Below are Fermi velocity and mean nearest-neighbour distance of 8 crystals of three elements. All values were calculated with PBEsol in GPAW 26.7.0.

| crystal | structure | mean Fermi velocity (×10⁵ m/s) | mean nearest-neighbour distance (Å) |
|---|---|---|---|
| Cd2TeSe | P4/mmm | 4.848 | 2.90 |
| AuSbTe2 | P3m1 | 4.439 | 2.77 |
| InAuPd | half-Heusler | 9.600 | 2.71 |
| MgGeAs2 | R-3m | 6.551 | 2.67 |
| GaAuRu2 | P4/mmm | 3.296 | 2.61 |
| AlCoCu | I4mm | 3.859 | 2.44 |
| TiTaC2 | Pmm2 | 2.762 | 2.22 |
| TiTaC | P3m1 | 2.693 | 2.14 |

Crystals with a larger mean nearest-neighbour distance mostly have a higher Fermi velocity as well. The trend fails for Cd2TeSe against InAuPd. Mean nearest-neighbour distance: 2.90 Å and 2.71 Å. Fermi velocity: 4.848 ×10⁵ m/s and 9.600 ×10⁵ m/s. So Cd2TeSe has the larger mean nearest-neighbour distance, yet its Fermi velocity is lower. Fermi velocity ranges from 2.693 ×10⁵ m/s for TiTaC to 9.600 ×10⁵ m/s for InAuPd.